Table contents: band gap, density and mean nearest-neighbour distance of 9 crystals of space group C2/m, from PBE+D3(BJ) calculations performed with CP2K.

```
crystal,band gap (eV),density (g/cm³),mean nearest-neighbour distance (Å)
Al5Cu4Ag,0.00,5.75,2.478
Bi2Sb2Te3Se3,0.00,6.98,2.917
Bi4AsBrO4,0.00,8.97,2.470
Bi4SbBrO4,0.00,8.94,2.526
Bi4PBrO4,0.20,8.69,2.442
Ca2SnPbO6,1.06,6.12,2.142
In2Ge2O7,1.70,5.48,1.838
Ga2O3,1.97,5.71,1.888
BaSrCa4F12,6.94,3.72,2.404
```

For Bi4PBrO4 and BaSrCa4F12, mean nearest-neighbour distance agrees closely (2.442 Å against 2.404 Å), but band gap does not (0.20 eV against 6.94 eV). In most cases the band gap is smaller where the mean nearest-neighbour distance is larger. BaSrCa4F12 deviates from this trend: its mean nearest-neighbour distance (2.404 Å) exceeds that of In2Ge2O7 (1.838 Å), yet its band gap (6.94 eV) is larger than that of In2Ge2O7 (1.70 eV).